The following table summarizes the electron affinity and minimum direct gap calculated for 16 films with (10-10) faces that contain selenium, where every calculation used HSE06@PBE in GPAW. The crystal structures used in these calculations had previously been relaxed at the PBE level.

```
crystal               crystal structure                     film  electron affinity (eV)  minimum direct gap (eV)
Zn4SeS3(10-10)                        –  13 Å, Se at the surface                   3.531                    2.722
Zn2SeS(10-10)                    P6_3mc                    3.4 Å                   3.199                    3.344
Mg6Te2SeS3(10-10)                  P31m                    6.4 Å                   2.971                    3.437
Pb6SeS5(10-10)                    P-3m1                    7.4 Å                   4.002                    1.616
CdSe(10-10)                    wurtzite                    7.6 Å                   4.235                    2.051
Mg2Zn3SnSe3S3(10-10)               P31m                   12.1 Å                   3.249                    2.163
MgCdSe2(10-10)                   P6_3mc                   11.2 Å                   4.354                    1.994
Zn3SeS2(10-10)                        –  10 Å, Se at the surface                   3.479                    2.757
Pb3Te2Se(10-10)                   P-3m1                   11.8 Å                   3.978                    1.010
MgCd2Se3(10-10)                  P6_3mc                    7.5 Å                   4.026                    2.385
Mg3Te2Se(10-10)                  P6_3mc                    7.8 Å                   3.199                    3.010
ZnSe(10-10)                    wurtzite                   14.0 Å                   3.891                    2.474
HgSe(10-10)                      P3_221                   12.4 Å                   4.260                    2.132
MgZnSe2(10-10)                   P6_3mc                    7.2 Å                   3.806                    2.795
Mg3Cd3Te2SeS3(10-10)               P31m                   19.5 Å                   4.154                    2.244
Zn3Te2Se(10-10)                       –  11 Å, Se at the surface                   3.786                    2.196
```

The largest electron affinity in the table is found for MgCdSe2(10-10), at 4.354 eV, and the smallest for Mg6Te2SeS3(10-10), at 2.971 eV. The electron affinity tends to decrease as the minimum direct gap increases, so that crystals whose minimum direct gap is larger mostly show a smaller electron affinity. Not all pairs follow the trend. For ZnSe(10-10), the minimum direct gap is larger than for Mg2Zn3SnSe3S3(10-10) (2.474 eV against 2.163 eV), while the electron affinity of ZnSe(10-10) (3.891 eV) is larger than that of Mg2Zn3SnSe3S3(10-10) (3.249 eV). The 4 crystals that contain cadmium have a mean electron affinity of 4.192 eV, while the remaining ones average 3.613 eV. Although Mg2Zn3SnSe3S3(10-10) and HgSe(10-10) have nearly the same minimum direct gap (2.163 eV and 2.132 eV), their electron affinities differ clearly, at 3.249 eV and 4.260 eV.